# Density of states near the Fermi level and maximum atomic spin moment of crystals of space group R32

Using PBEsol in VASP, density of states near the Fermi level and maximum atomic spin moment were calculated for 10 crystals of space group R32, and the table gives the results.

```
crystal,DOS within 0.2 eV of the Fermi level (states/eV per atom),max. spin moment of an atom (μB)
VFeO3,0.922,3.42
CaZrFe2O6,0.503,2.51
V2In3As3,0.505,1.91
VAlO3,0.497,1.82
V2Al3As3,0.548,1.06
CeLu2YO6,0.757,0.94
LaSc2TiO6,0.443,0.85
LaRu2BiO6,0.553,0.74
LaRu2SbO6,0.572,0.71
V2Ga3As3,0.622,0.70
```

Of the crystals in the table, VFeO3 has the highest density of states near the Fermi level, 0.922 states/eV per atom, and LaSc2TiO6 the lowest density of states near the Fermi level, 0.443 states/eV per atom. Across the table, the density of states near the Fermi level and the maximum atomic spin moment vary without a clear connection. Down the group, the density of states near the Fermi level shows no steady trend: V2Al3As3 0.548 states/eV per atom, V2Ga3As3 0.622 states/eV per atom, V2In3As3 0.505 states/eV per atom.